**Calculated change in volume per atom and density of states near the Fermi level for point defects in crystals that contain gold**

Below are 17 point defects in crystals that contain gold. Their change in volume per atom and density of states near the Fermi level come from PBEsol calculations carried out in GPAW 26.7.0.

```
crystal	crystal structure	defect	change in volume (%)	DOS within 0.4 eV of the Fermi level (states/eV per atom)
Ag2AuSn	P3m1	25% Cd	3.26	0.3
Be4CdAu3	R3	25% Zn	6.81	0.2
TiAu4	I4/m	25% V	-0.18	0.6
Ti3Au	Pm-3n	Pt-doped, cell of 32 atoms	-0.42	1.1
Ti2CuAu	P4mm	25% Zr	4.91	0.6
InAu2SnBi2	R3m	12.5% As	-1.83	0.4
HfAu2	I4/mmm	Nb-doped, cell of 27 atoms	-0.56	0.5
Ta3Au	Pm-3n	25% Zn	-0.67	0.8
AlGaAu	R-3m	Cu-doped, cell of 24 atoms	-1.72	0.3
Co2AuSn	P-6m2	25% Pd	-1.12	1.1
MgGaAu	P-62m	Cu-doped, cell of 27 atoms	-1.85	0.3
MnAuSb	half-Heusler	25% Co	-1.92	0.8
CuAuSn8	C222	12.5% Sb	0.23	0.4
Cu2AuBi3	P-3m1	25% Li	0.93	0.4
In3Ni2Au2Sn3	P3m1	16.7% Ga	-1.19	0.4
AuSn	NiAs type	Mo-doped, cell of 32 atoms	-0.94	0.4
Li2GaAu	F-43m	Mn-doped, cell of 32 atoms	-0.49	0.3
```

The change in volume per atom ranges from -1.92 % for MnAuSb with 25% Co to 6.81 % for Be4CdAu3 with 25% Zn. No clear link between density of states near the Fermi level and change in volume per atom can be seen in these values.